## Formation energy and band gap computed for a set of crystals of space group R3

The formation energy and band gap given here for 12 crystals of space group R3 are results of revTPSS calculations run in VASP 6.6.1. Unlike the other columns, the mean atomic mass is not calculated but taken from the formula.

```
crystal     formation energy (eV/atom)  band gap (eV)  mean atomic mass (u)
Co4Si3Ge                        −0.622            0.0                 49.08
Ni4Si3Ge                        −0.454            0.0                 48.96
Ru4Si3Ge                        −0.644            0.2                 70.15
GaIn3S6                         −0.556            0.6                 60.65
Ga3In3WO12                      −1.732            2.1                 48.92
Li2SnTeO6                       −1.618            2.1                 35.62
Li2TiTeO6                       −2.032            2.5                 28.53
Al3Ga3WO12                      −2.279            3.0                 35.05
Li2ZrTeO6                       −2.152            3.2                 32.87
Sc3Ga3WO12                      −2.536            3.3                 37.89
Li2HfTeO6                       −2.186            3.4                 41.60
Al3InO6                         −2.672            3.6                 29.18
```

Most crystals with a higher formation energy show a smaller band gap. The tendency does not hold for GaIn3S6 and Co4Si3Ge. Although GaIn3S6 has a higher formation energy, −0.556 eV/atom against −0.622 eV/atom, its band gap of 0.6 eV is larger than the 0.0 eV of Co4Si3Ge.

Down the group, Li2TiTeO6 −2.032 eV/atom, Li2ZrTeO6 −2.152 eV/atom, Li2HfTeO6 −2.186 eV/atom, the formation energy decreases at every step. Ni4Si3Ge has the highest formation energy in the set, −0.454 eV/atom, while Al3InO6 has the lowest formation energy, −2.672 eV/atom.

Calculations of this kind do not show whether all of these crystals can be made. Some of them exist only on paper.